## Surface energy, electron affinity, band gap and ionisation energy for films with (010) faces that contain oxygen

The table lists the surface energy, electron affinity, band gap and ionisation energy of 11 films with (010) faces that contain oxygen, calculated with PBEsol in VASP 6.6.1.

\begin{tabular}{lrrrrrr}
\hline
crystal & crystal structure & film & surface energy (J/m²) & electron affinity (eV) & band gap (eV) & ionisation energy (eV) \\
\hline
NbNO(010) & P2\_1/c & 10.0 Å & 2.9 & 2.3 & 0.85 & 3.110 \\
V2CdO6(010) & C2/m & 3.6 Å & 0.4 & 4.9 & 2.50 & 7.410 \\
SnSiO4(010) & P2\_1/c & 9.1 Å & 1.1 & 5.9 & 1.96 & 7.833 \\
NaSc2AgO4(010) & C2/m & 8.0 Å & 1.2 & 2.2 & 2.62 & 4.787 \\
NaLiAl2O4(010) & C2/m & 5.7 Å & 1.6 & 2.0 & 3.59 & 5.589 \\
MgSnO2(010) & P2\_1/m & 3.5 Å & 0.8 & 3.0 & 1.76 & 4.776 \\
ScTaO4(010) & P-1 & 15.3 Å & 1.9 & 1.1 & 2.53 & 3.657 \\
LaNbO4(010) & C2/c & 5.7 Å & 1.0 & 2.7 & 4.18 & 6.842 \\
Ba2LaTaO6(010) & C2/m & 9.1 Å & 1.2 & 2.9 & 2.12 & 5.047 \\
ZrGeO4(010) & Cmmm & 13.4 Å & 1.1 & 6.2 & 1.23 & 7.389 \\
SbPO4(010) & P2\_1/m & 14.6 Å & 0.2 & 3.2 & 3.65 & 6.837 \\
\hline
\end{tabular}

Across the table the surface energy ranges from 0.2 J/m² for SbPO4(010) to 2.9 J/m² for NbNO(010). The electron affinity mostly runs against the surface energy. A crystal whose surface energy is higher usually has a smaller electron affinity. The tendency does not hold for ZrGeO4(010) and SbPO4(010). With a surface energy of 1.1 J/m² against 0.2 J/m², ZrGeO4(010) still has an electron affinity of 6.2 eV, which is larger than the 3.2 eV of SbPO4(010).